For 6 films that contain nitrogen, we calculated the surface energy and minimum direct gap with PW91 in SIESTA, and the results are listed in the table.

| crystal | crystal structure | film | surface energy (J/m²) | minimum direct gap (eV) |
|---|---|---|---|---|
| In2PN(11-20) | P3m1 | 3.9 Å | 0.401 | 1.80 |
| LaCuNCl(11-20) | R3m | 8.0 Å | 0.578 | 2.04 |
| Al2PN(11-20) | R3m | 6.9 Å | 0.580 | 1.39 |
| LaVN2F2(110) | Imma | 8.0 Å | 0.618 | 1.45 |
| Li2SnN2(10-11) | P-3m1 | 7.6 Å | 0.820 | 1.24 |
| Li2HfN2(10-11) | P-3m1 | 10.0 Å | 2.270 | 1.27 |

A higher surface energy usually goes with a smaller minimum direct gap in this table. This is a tendency, and it has exceptions. The tendency does not hold everywhere. Take LaCuNCl(11-20) and In2PN(11-20): LaCuNCl(11-20) has the higher surface energy, 0.578 J/m² against 0.401 J/m², but its minimum direct gap of 2.04 eV is larger than the 1.80 eV of In2PN(11-20).